The table below lists the density and maximum zone-centre phonon frequency without LO shift of 13 crystals that contain calcium, calculated with r2SCAN in VASP 6.6.1.

| crystal | structure | density (g/cm³) | max. phonon at Γ, no LO shift (cm⁻¹) |
|---|---|---|---|
| CaCd | CsCl type | 4.52 | 147 |
| CaAuBi | half-Heusler | 8.96 | 176 |
| CaIn3 | Cu3Au type | 6.19 | 184 |
| SrCaAsCl | Pmmm | 3.46 | 234 |
| CaBrCl | Cmmm | 2.77 | 236 |
| CaIr2 | cubic Laves | 13.15 | 238 |
| SrCaAsI | Pmm2 | 3.06 | 240 |
| CaHgSO | P6_3mc | 5.99 | 525 |
| CaTeO4 | I4_1/a | 4.86 | 791 |
| CaAlAsO | P6_3mc | 3.52 | 800 |
| Ca2TiSnO6 | Pmm2 | 4.55 | 804 |
| CaH2 | Pnma | 1.97 | 1170 |
| CaGaSnH | P3m1 | 4.69 | 1337 |

Of all entries, CaIr2 shows the highest density and CaH2 the lowest, with values of 13.15 g/cm³ and 1.97 g/cm³. The density and the maximum zone-centre phonon frequency without LO shift show no clear relation in this table.